## Comparing band gap, electron affinity and ionisation energy across films that contain oxygen

The table lists 7 films that contain oxygen together with their band gap, electron affinity and ionisation energy. All values were calculated with HSE06 in VASP. The atomic positions and cell shapes had already been relaxed with PBE. The present calculations start from those structures.

```
crystal          crystal structure                   film  band gap (eV)  electron affinity (eV)  ionisation energy (eV)
La2TeO2(101)                I4/mmm                 11.8 Å            2.1                     1.1                     3.1
CaLaAlO4(100)                 I4mm                  7.5 Å            4.3                     1.5                     5.8
Na6PbO5(100)                  I4mm                 11.7 Å            0.8                     3.3                     4.1
GeO2(0001)                  P3_121                  9.6 Å            5.1                     4.5                     9.6
SnSiO4(100)                    I-4                  8.0 Å            4.7                     4.9                     9.7
Zr3Ti3S4O8(001)                  –  8 Å, S at the surface            2.5                     5.0                     7.5
WO3(11-20)                  P6/mmm                 12.4 Å            1.1                     6.1                     7.3
```

GeO2(0001) has the largest band gap in the table, 5.1 eV. At the other end, Na6PbO5(100) has the smallest band gap, 0.8 eV. Sorting the rows by band gap reveals a pattern. Crystals whose band gap is larger tend to have an ionisation energy that is higher, though not in every case. Not every pair fits. Compare La2TeO2(101) (band gap 2.1 eV, ionisation energy 3.1 eV) with Na6PbO5(100) (band gap 0.8 eV, ionisation energy 4.1 eV). The band gap is larger for La2TeO2(101), and yet the ionisation energy is lower.